**Volumes per atom of crystals of two elements**

The table below holds 8 crystals of two elements. Its columns give the volumes per atom. The values come from calculations with MACE-MPA-0 in MACE. Unlike the other columns, the mean atomic mass is not computed. It is taken from the formula.

| crystal | mean atomic mass (u) | volume per atom (Å³) |
|---|---|---|
| SiSn (Amm2) | 73.40 | 27.514 |
| GdO (zinc blende) | 86.62 | 19.315 |
| NiPd (P4mm) | 82.56 | 13.260 |
| NbTe2 (C2/m) | 116.04 | 27.622 |
| Cr3Ge (Cu3Au type) | 57.15 | 12.325 |
| Cr3B4 (Immm) | 28.46 | 7.921 |
| RbAu (CsCl type) | 141.22 | 36.485 |
| Hf3V2 (P3m1) | 127.47 | 19.077 |

The range of the volume per atom runs from 7.921 Å³ for Cr3B4 to 36.485 Å³ for RbAu. The mean atomic mass and the volume per atom tend to go together. A higher mean atomic mass mostly comes with a larger volume per atom. Compare Hf3V2 with SiSn. The mean atomic mass of Hf3V2 is higher, 127.47 u against 73.40 u. But the volume per atom of Hf3V2 is smaller, 19.077 Å³ against 27.514 Å³.